### Results for crystals that contain phosphorus: minimum direct gaps

This table holds calculated minimum direct gaps for 12 crystals that contain phosphorus. The calculations used PBE0@PBE and were run in GPAW 26.7.0. Before these calculations, I relaxed the crystal structures with r2SCAN. Mean atomic masses are taken from the formulas and are not calculated results.

```
crystal   structure  mean atomic mass (u)  minimum direct gap (eV)
Ga3As2P       I-4m2                    65                      2.3
B2PN          P-4m2                    17                      2.8
B5As2P3        Imm2                    30                      2.7
InPO4          Pnma                    35                      5.8
K4ZnAsP         R3m                    47                      2.2
Al2SbP          R3m                    52                      1.8
KPTeH2O3         Cm                    31                      4.9
AlGa2P3          Cm                    43                      2.9
B4PN3            Cm                    15                      3.7
KMgP         P4/nmm                    31                      3.2
Sr3P4          Fdd2                    55                      2.4
CaCd2P2       P-3m1                    65                      2.2
```

Crystals with a larger minimum direct gap mostly have a lower mean atomic mass. Against this trend, InPO4 has a mean atomic mass of 35 u, which is higher than the 17 u of B2PN, although its minimum direct gap of 5.8 eV is larger than the 2.8 eV of B2PN. The minimum direct gap is largest for InPO4 (5.8 eV) and smallest for Al2SbP (1.8 eV).